For 9 crystals that contain gadolinium, the volume per atom and density were calculated with SevenNet-l3i5 using SevenNet 0.13.0, and the results are gathered in the following table. The mean atomic mass requires no calculation, since it is fixed by the chemical formula alone.

```
crystal    structure  volume per atom (Å³)  density (g/cm³)  mean atomic mass (u)
LaGd2YO6        P3m1                 14.88             7.12                    64
Gd2TiAlO6     P4/mmm                 11.18             7.21                    49
LaGdCuO4        Cmmm                 13.82             7.27                    61
LaGdCuO4        I4mm                 13.81             7.28                    61
GdOF            R-3m                 14.16             7.52                    64
GdY2Fe9          R3m                 15.42             7.52                    70
Gd2LuScO6     P2_1/c                 13.35             7.84                    63
GdN        rock salt                 15.52             9.16                    86
GdRh5         P6/mmm                 17.32            10.73                   112
```

The mean atomic mass and the volume per atom broadly move together in this set, so that crystals with a higher mean atomic mass mostly show a larger volume per atom as well. An exception can be seen in Gd2LuScO6 compared with LaGdCuO4 (Cmmm), since Gd2LuScO6 has a higher mean atomic mass (63 u as opposed to 61 u) but a smaller volume per atom (13.35 Å³ as opposed to 13.82 Å³). Within this set, GdRh5 has the largest volume per atom, at 17.32 Å³, whereas Gd2TiAlO6 has the smallest volume per atom, at 11.18 Å³.